Here we look at 9 sheets that contain zirconium. Their minimum direct gap and effective hole mass, given in the table, come from calculations with PBE+D3(BJ) carried out in VASP 6.6.1.

| crystal | form | minimum direct gap (eV) | hole mass (mₑ) |
|---|---|---|---|
| Zr2Se3S3 | single layer | 0.47 | 0.240 |
| Zr2Hf2Se3S5 | single layer | 0.70 | 0.199 |
| ZrPI | 2 layers | 0.81 | 0.371 |
| Zr3Se2S4 | single layer | 0.89 | 0.216 |
| ZrHf4Se10 | 2 layers | 0.89 | 0.178 |
| ZrHfS4 | 2 layers | 1.03 | 0.263 |
| Zr2HfSnS8 | single layer | 1.23 | 0.386 |
| ZrNCl | 2 layers | 2.14 | 1.423 |
| ZrHfN2Cl2 | single layer | 2.30 | 6.121 |

Broadly speaking, the crystals with a larger minimum direct gap are also those with a larger effective hole mass, though the link is a tendency rather than a rule. A case that runs against it is ZrHf4Se10, whose minimum direct gap of 0.89 eV exceeds the 0.47 eV of Zr2Se3S3, while its effective hole mass of 0.178 mₑ is smaller than the value for Zr2Se3S3, 0.240 mₑ.

Averaging the effective hole mass over the 5 crystals that contain sulfur gives 0.261 mₑ, compared with 2.023 mₑ for the rest. Of all the crystals in the table, ZrHfN2Cl2 has the largest effective hole mass, 6.121 mₑ, and ZrHf4Se10 the smallest, 0.178 mₑ.